### Point defects in crystals that contain sulfur: gap between filled and empty levels and maximum shift of a host atom

Below are gap between filled and empty levels and maximum shift of a host atom of 13 point defects in crystals that contain sulfur. All values were calculated with PBEsol using VASP 6.6.1.

| crystal | crystal structure | defect | gap between filled and empty levels (eV) | max. shift of a host atom (Å) |
|---|---|---|---|---|
| Pb4Se3S | P4/mmm | Se-on-S antisite, cell of 32 atoms | 0.09 | 0.065 |
| Mg4CdS5 | R3m | Mg vacancy (site 2 of 4), cell of 29 atoms | 0.00 | 0.068 |
| InTlS2 | R-3m | Cu interstitial, cell of 29 atoms | 0.00 | 0.708 |
| LaCuSO | P4/nmm | H interstitial, +1% biaxial strain in the (001) plane, cell of 33 atoms | 0.00 | 0.352 |
| NbCu3S4 | P-43m | S vacancy, cell of 31 atoms | 1.15 | 0.124 |
| Zn2SeS | R3m | Zn vacancy (next to 3 S and 1 Se), cell of 27 atoms | 0.00 | 0.180 |
| Li3SbS3 | R-3 | Sb interstitial, cell of 29 atoms | 0.00 | 2.650 |
| CdPb2SeS2 | P-3m1 | S vacancy, cell of 23 atoms | 0.05 | 0.183 |
| Pb5Se2S3 | R-3m | Se vacancy, cell of 29 atoms | 0.16 | 0.111 |
| Zn5Cd3Se4S4 | Cm | Zn-on-Cd antisite (site 1 of 3), cell of 32 atoms | 1.10 | 0.161 |
| Hg6Te3Se2S | P3m1 | S-on-Se antisite (site 2 of 2), cell of 36 atoms | 0.00 | 0.110 |
| AlPS4 | I-4 | S vacancy, cell of 29 atoms | 2.18 | 0.617 |
| Pb2TeS | R-3m | Te-on-Pb antisite, cell of 28 atoms | 0.03 | 0.455 |

The maximum shift of a host atom ranges from 0.065 Å for the Se-on-S antisite in Pb4Se3S to 2.650 Å for the Sb interstitial in Li3SbS3. In this set, maximum shift of a host atom shows no clear dependence on gap between filled and empty levels.